# Computed band gap, volume per atom and density in crystals that contain arsenic

Below are 7 crystals that contain arsenic. Their band gap, volume per atom and density come from r2SCAN+SOC calculations run in the unnamed plane-wave code.

```
crystal,structure,band gap (eV),volume per atom (Å³),density (g/cm³)
WSiAs,P4/nmm,0.000,15.415,10.300
Ga4BSb2As3,R3m,0.000,23.015,5.469
Al4SbAsP2,R3m,0.414,23.168,3.284
AlGa3As3P,Pmm2,1.384,22.148,4.610
ZnSiAsP,I2_12_12_1,1.373,20.139,4.110
Ga3Sb2As,Imm2,0.187,26.701,5.469
In4SbAsP2,R3m,0.000,28.662,5.199
```

In most cases a crystal whose density is higher than another's has a band gap that is smaller. AlGa3As3P and Al4SbAsP2 go the other way. Although the density of AlGa3As3P is higher (4.610 g/cm³ versus 3.284 g/cm³), its band gap of 1.384 eV is larger than the 0.414 eV found for Al4SbAsP2.

Not all of these crystals are necessarily possible to make. The calculations do not settle that, and some exist only on paper.